**Table: Fermi velocities of crystals that contain ruthenium**

Listed below are the Fermi velocities of 14 crystals that contain ruthenium, as calculated with PBE in Elk 10.4.9. For the geometry, we used structures that had already been relaxed with PBEsol. Keep in mind that the mean atomic mass comes from the chemical formula, not from the calculations.

| crystal | structure | mean atomic mass (u) | mean Fermi velocity (×10⁵ m/s) |
|---|---|---|---|
| RuW | R-3m | 142.5 | 5.620 |
| AlRu | CsCl type | 64.0 | 5.602 |
| RuMo | WC type | 98.5 | 5.120 |
| NbIrRu2 | P4/mmm | 121.8 | 4.830 |
| TaAlRu2 | P4/mmm | 102.5 | 4.826 |
| NiRuGe2 | P4/mmm | 76.3 | 4.300 |
| NbPtIrRu | P4mm | 145.3 | 4.040 |
| TaRuWMo | F-43m | 140.5 | 4.012 |
| NbAlPtRu | P4mm | 104.0 | 3.911 |
| AlRu2Mo | P4/mmm | 81.3 | 3.854 |
| NbCuPtRu | P4mm | 113.2 | 3.494 |
| AlRuMo2 | Heusler | 80.0 | 3.392 |
| TaRuN2 | P-6m2 | 77.5 | 2.576 |
| TaRu2Sn | Heusler | 125.4 | 2.140 |

The Fermi velocity is highest for RuW (5.620 ×10⁵ m/s) and lowest for TaRu2Sn (2.140 ×10⁵ m/s). There is no clear connection between the mean atomic mass and the Fermi velocity of these crystals. The mean atomic mass is almost equal for NiRuGe2 (76.3 u) and TaRuN2 (77.5 u). Their Fermi velocity differs clearly, with 4.300 ×10⁵ m/s against 2.576 ×10⁵ m/s. The 4 crystals that contain tantalum have a mean Fermi velocity of 3.388 ×10⁵ m/s, while the others average 4.416 ×10⁵ m/s.